## Table of density, volume per atom and minimum optical phonon frequency for crystals that contain indium

For 10 crystals that contain indium, the density, volume per atom and minimum optical phonon frequency given below were calculated with optB86b-vdW using VASP. Mean atomic masses in the table follow from the formulas and are not outputs of the calculations.

| crystal | mean atomic mass (u) | density (g/cm³) | volume per atom (Å³) | min. optical phonon at Γ (cm⁻¹) |
|---|---|---|---|---|
| LiIn2Pt (Heusler) | 107.92 | 10.08 | 17.78 | 107.36 |
| LuIn3 (Cu3Au type) | 129.86 | 9.08 | 23.74 | 86.97 |
| ScInN2 (R-3m) | 46.95 | 6.46 | 12.06 | 134.03 |
| InC (P6_3/mmc) | 63.42 | 6.43 | 16.37 | 63.31 |
| Sc2InN3 (P-3m1) | 41.13 | 5.78 | 11.82 | 120.50 |
| In2TeSe (R3m) | 109.05 | 5.54 | 32.67 | 33.42 |
| GaIn2Sb2P (I-4m2) | 95.64 | 5.27 | 30.11 | 39.51 |
| Al2GaInN4 (P-42m) | 36.82 | 5.11 | 11.97 | 152.26 |
| LiIn (Fd-3m) | 60.88 | 5.04 | 20.07 | 127.62 |
| GaInS2 (P-6m2) | 62.17 | 4.28 | 24.10 | 26.24 |

A higher minimum optical phonon frequency tends to go with a smaller volume per atom, although not in every case. One departure from the trend concerns ScInN2 and Sc2InN3. The minimum optical phonon frequency is 134.03 cm⁻¹ for ScInN2 and 120.50 cm⁻¹ for Sc2InN3, while the volume per atom is 12.06 Å³ and 11.82 Å³ respectively, so the volume per atom of ScInN2 is larger. The 3 crystals that contain nitrogen have a mean minimum optical phonon frequency of 135.60 cm⁻¹. For the others, the mean is 69.20 cm⁻¹. Al2GaInN4 shows the highest minimum optical phonon frequency in the table (152.26 cm⁻¹), while GaInS2 shows the lowest minimum optical phonon frequency (26.24 cm⁻¹).